**Calculated volume per atom and density of crystals that contain thallium**

Listed in the table are the volume per atom and density of 10 crystals that contain thallium, computed with LDA using the SIESTA 5.4.2 code. Unlike the other columns, the mean atomic mass needs no calculation of this kind, since it is fixed by the formula.

| crystal | structure | mean atomic mass (u) | volume per atom (Å³) | density (g/cm³) |
|---|---|---|---|---|
| InTlBi2 | P4/mmm | 184 | 28.83 | 10.616 |
| TlAs | CsCl type | 140 | 23.25 | 9.975 |
| BaTl2 | P6_3/mmc | 182 | 32.04 | 9.435 |
| BaTl2O2 | R-3m | 116 | 21.17 | 9.070 |
| InTlSb2 | P4/mmm | 141 | 27.37 | 8.534 |
| TlBiTe2 | R-3m | 167 | 33.17 | 8.366 |
| TlBiSe2 | R-3m | 143 | 28.56 | 8.303 |
| TlBiS2 | R-3m | 119 | 25.73 | 7.705 |
| GaTlTeSe | P4_2/mcm | 120 | 26.94 | 7.406 |
| GaTlTeSe | Fmmm | 120 | 27.07 | 7.372 |

- As a rule, though not without exceptions, the crystals whose mean atomic mass is higher also have a larger volume per atom.
- One exception is worth pointing out: InTlBi2 has a higher mean atomic mass than TlBiTe2 (184 u against 167 u), but its volume per atom is smaller, 28.83 Å³ compared with 33.17 Å³.
- For TlBiS2 25.73 Å³, TlBiSe2 28.56 Å³, TlBiTe2 33.17 Å³, where one element is replaced by the next one down the same group, the volume per atom goes up at each step.
- TlBiTe2 stands out with the largest volume per atom in the table (33.17 Å³), while the smallest volume per atom belongs to BaTl2O2 (21.17 Å³).